### A comparison of work function and surface energy among films that contain cobalt

Here we give the work function and surface energy for 10 films that contain cobalt. These are calculated values, obtained with PBE in VASP.

```
crystal,crystal structure,film,work function (eV),surface energy (J/m²)
CoWP(010),Pnma,5.6 Å,4.842,2.43
CoNiSiGe(010),Pmc2_1,5.9 Å,4.287,1.90
CoNi2Si6(10-10),P-3m1,6.6 Å,4.790,1.55
CoPdO2(10-10),R-3m,5.0 Å,5.715,1.43
LaCo2Ge2(101),I4/mmm,3.8 Å,4.216,1.33
Ga2Co(001),P4/mmm,22.8 Å,4.183,1.10
CoNiAs2(001),Pnnm,12.7 Å,5.005,1.03
Al2In2CoAu(11-20),R-3m,4.2 Å,4.082,0.90
CoTe2(001),Pnnm,7.8 Å,4.612,0.52
GaCoAgO3(100),Pmn2_1,8.0 Å,4.949,0.30
```

No clear relation between surface energy and work function shows up in this table. CoPdO2(10-10) has the largest work function in the set, at 5.715 eV, while the smallest work function belongs to Al2In2CoAu(11-20), at 4.082 eV.